**Crystals of space group Cmc2_1, calculated band gap on the k-point mesh and formation energy**

The table below lists the band gap on the k-point mesh and formation energy of 10 crystals of space group Cmc2_1, calculated with PBE+U in VASP. A gap below 0.1 eV counts as zero.

| crystal | gap on the k-point mesh (eV) | formation energy (eV/atom) |
|---|---|---|
| Gd2AgSiP | 0.00 | -0.804 |
| Cs2EuAs5 | 0.00 | -0.476 |
| Ni3Sb2O7 | 0.00 | -1.371 |
| BaCoF4 | 3.45 | -3.295 |
| Gd4Zn5Ge6 | 0.00 | -0.541 |
| La2TiCrO7 | 0.89 | -3.345 |
| Eu2CdP2 | 0.44 | -0.934 |
| BaMnFeO4 | 1.03 | -2.185 |
| Ca2MgCr2O7 | 1.05 | -2.624 |
| Fe2GeO5 | 2.17 | -1.704 |

As a tendency, a larger band gap on the k-point mesh went with a lower formation energy in this table. Fe2GeO5 and La2TiCrO7 went against the tendency. The band gap on the k-point mesh was larger for Fe2GeO5 (2.17 eV) than for La2TiCrO7 (0.89 eV), while the formation energy of Fe2GeO5 (-1.704 eV/atom) was higher than that of La2TiCrO7 (-3.345 eV/atom).